The following table gives calculated values for 15 films with (010) faces. The minimum direct gap, ionisation energy and mean nearest-neighbour distance were computed with PBE, and all runs were performed with GPAW.

```
crystal	crystal structure	film	minimum direct gap (eV)	ionisation energy (eV)	mean nearest-neighbour distance (Å)
Al2AsP(010)	Cm	11.9 Å	1.52	5.5	2.390
Ga4TeSe5(010)	–	12 Å, Te at the surface	1.24	5.2	2.423
Sc2GeTe3Se(010)	Imm2	5.9 Å	1.03	4.7	2.717
Au2S3(010)	Fdd2	7.2 Å	0.53	5.3	2.324
Sn2Sb2Se5(010)	Cm	11.8 Å	0.95	4.7	2.668
BiSeI(010)	Pnma	6.3 Å	1.45	5.5	2.817
KYC4(010)	C2/m	5.8 Å	2.42	5.5	1.743
Ga5InAs6(010)	Cm	18.6 Å	0.57	4.9	2.501
ZrHfO4(010)	–	10 Å, O at the surface	3.44	7.0	2.065
HfSnO4(010)	Cmmm	6.9 Å	2.63	7.5	2.013
GeSe2(010)	Fdd2	10.1 Å	1.07	5.8	2.405
ZnAs(010)	Pbca	7.3 Å	1.19	4.9	2.462
Zn4TeSeS2(010)	Cm	10.1 Å	1.90	5.7	2.376
Al3Ga3Bi2SbAs3(010)	Cm	6.4 Å	0.31	4.8	2.551
BaCl2(010)	Pnma	9.4 Å	5.08	6.9	3.070
```

Of the crystals in the table, BaCl2(010) has the largest minimum direct gap, at 5.08 eV, and Al3Ga3Bi2SbAs3(010) the smallest, at 0.31 eV. In general, the larger the minimum direct gap, the higher the ionisation energy, with some exceptions. Al2AsP(010) and GeSe2(010) form an exception: the larger minimum direct gap belongs to Al2AsP(010) (1.52 eV, compared with 1.07 eV), whereas its ionisation energy (5.5 eV) is lower than that of GeSe2(010) (5.8 eV). Likewise, Sc2GeTe3Se(010) has a larger minimum direct gap than Au2S3(010) (1.03 eV and 0.53 eV, respectively), while the ionisation energy of Sc2GeTe3Se(010), 4.7 eV, is lower than the value of 5.3 eV found for Au2S3(010). For the 3 entries that contain gallium, the mean minimum direct gap amounts to 0.71 eV, as against 1.93 eV for the remainder.